## Work function, surface energy and mean nearest-neighbour distance of films with (001) faces

This section looks at 17 films with (001) faces. For each of them, the work function, surface energy and mean nearest-neighbour distance were calculated with PBEsol, using VASP 6.6.1.

```
crystal	crystal structure	film	work function (eV)	surface energy (J/m²)	mean nearest-neighbour distance (Å)
CaSi(001)	Cmcm	7.7 Å	3.489	0.944	2.73
ZrTa2C3(001)	I4/mmm	6.8 Å	3.635	1.881	2.19
Ta2C(001)	Pbcn	8.1 Å	3.701	3.953	2.11
PtPb4(001)	Ccce	13.4 Å	3.928	0.637	2.79
Mo(001)	bcc	9.4 Å	3.957	3.514	2.63
Hf2Au(001)	I4/mmm	5.8 Å	3.999	2.883	2.89
Al4Co(001)	I4/m	7.5 Å	4.159	1.140	2.42
TiAl2(001)	I4_1/amd	18.1 Å	4.320	1.752	2.71
AlCo(001)	P2_13	9.1 Å	4.584	2.401	2.36
Ta4InTe4Se4(001)	F-43m	11.0 Å	4.598	0.286	2.60
Ni2SiGe(001)	P2_1	4.6 Å	4.645	0.881	2.33
WMo(001)	Pmmm	6.7 Å	4.832	3.421	2.66
Co2PtSi6(001)	Immm	5.7 Å	4.916	1.938	2.28
TaW2(001)	Fmmm	6.7 Å	4.940	3.613	2.74
VNi2(001)	Immm	7.5 Å	4.999	3.045	2.46
FeCo3(001)	C2/c	8.1 Å	5.169	2.516	2.41
AuPt3(001)	C2/c	6.9 Å	5.841	1.645	2.74
```

Of the crystals in the table, AuPt3(001) has the largest work function, at 5.841 eV, and CaSi(001) has the smallest work function, at 3.489 eV. In this table, there is no clear relation between the surface energy and the work function.